## Table of density and formation energy for crystals of space group C2/m

The table below lists the density and formation energy of 13 crystals of space group C2/m, calculated with PET-OMat-S+D3(BJ) in UPET 0.3.1. The mean atomic mass in the table is not a result of the calculations but follows directly from the formula.

| crystal | density (g/cm³) | formation energy (eV/atom) | mean atomic mass (u) |
|---|---|---|---|
| Bi6Te7Se2 | 7.79 | -0.25 | 153.67 |
| Sb2Te3 | 6.70 | -0.08 | 125.26 |
| Ag2BiSbS4 | 6.67 | -0.31 | 84.34 |
| HfSn2Se6 | 6.46 | -0.66 | 98.86 |
| ZrPtS4 | 5.70 | -0.97 | 69.09 |
| Ba3Zn2As4 | 5.64 | -0.84 | 93.60 |
| ZrHfSn2Se4S4 | 5.54 | -0.91 | 79.27 |
| Sc3InN4 | 5.48 | -1.54 | 38.21 |
| In2IBr | 5.38 | -0.78 | 109.11 |
| RbKLa2Se4 | 4.60 | -1.83 | 89.78 |
| Zr3Se2S4 | 4.55 | -1.56 | 62.21 |
| Mg2SnBr6 | 4.13 | -1.52 | 71.86 |
| ScAuCl4 | 4.04 | -1.56 | 63.95 |

Formation energy and density follow each other loosely: the crystals with a higher formation energy are mostly those with a higher density. An exception is found for In2IBr and ZrPtS4: In2IBr has the higher formation energy of the two (-0.78 eV/atom against -0.97 eV/atom), yet its density is lower (5.38 g/cm³ against 5.70 g/cm³).